**Point defects in crystals that contain sulfur and their gap between filled and empty levels and maximum atomic spin moment**

The table below lists the gap between filled and empty levels and maximum atomic spin moment of 6 point defects in crystals that contain sulfur. All values were calculated with HSE06 in VASP 6.6.1. The crystal structures had been relaxed beforehand with PBEsol.

```
crystal  crystal structure                                      defect  gap between filled and empty levels (eV)  max. spin moment of an atom (μB)
CdHgTeS                R3m                  Bi-doped, cell of 28 atoms                                       0.0                              0.21
Al2CdS4             spinel                                    6.25% As                                       0.0                              0.31
GaS                      –           Br-doped, sheet, cell of 36 atoms                                       0.3                              0.12
Sc2SO2            P6_3/mmc                  Ti-doped, cell of 30 atoms                                       0.8                              0.88
K6ZnS4              P6_3mc                                    6.25% As                                       1.2                              0.35
MoSeS                    –  Mo-on-Se antisite, sheet, cell of 36 atoms                                       1.4                              2.01
```

The gap between filled and empty levels and the maximum atomic spin moment tended to rise together: where the gap between filled and empty levels was larger, the maximum atomic spin moment was usually larger as well. This did not hold for Br-doped GaS and Al2CdS4 with 6.25% As. The gap between filled and empty levels of Br-doped GaS, 0.3 eV, exceeded that of Al2CdS4 with 6.25% As, 0.0 eV, but the maximum atomic spin moment of Br-doped GaS was smaller, at 0.12 μB against 0.31 μB.